### Sheets that contain sulfur: ionisation energy and band gap

Below are calculated ionisation energy and band gap for 8 sheets that contain sulfur. Method: rSCAN, program: GPAW 26.7.0. These runs start from structures that r2SCAN had already relaxed.

| crystal | ionisation energy (eV) | band gap (eV) |
|---|---|---|
| TiSn3S8 | 6.875 | 0.83 |
| In3TeSeS | 6.090 | 1.83 |
| NbS2Cl2 | 5.995 | 1.94 |
| Al3TeSeS | 5.933 | 2.12 |
| Zr3TeSeS4 | 6.208 | 1.03 |
| Ga3TeSeS | 5.941 | 2.16 |
| Hf3TeSeS4 | 6.129 | 1.15 |
| PtSnSe2S2 | 6.357 | 1.46 |

Of all the crystals here, TiSn3S8 has the smallest band gap, 0.83 eV, and Ga3TeSeS the largest, 2.16 eV. Ionisation energy and band gap tend to move in opposite directions here. The crystals with a higher ionisation energy mostly show a smaller band gap. This does not hold for Ga3TeSeS and Al3TeSeS, though: the ionisation energy of Ga3TeSeS is higher (5.941 eV compared with 5.933 eV), yet its band gap is larger than that of Al3TeSeS (2.16 eV compared with 2.12 eV).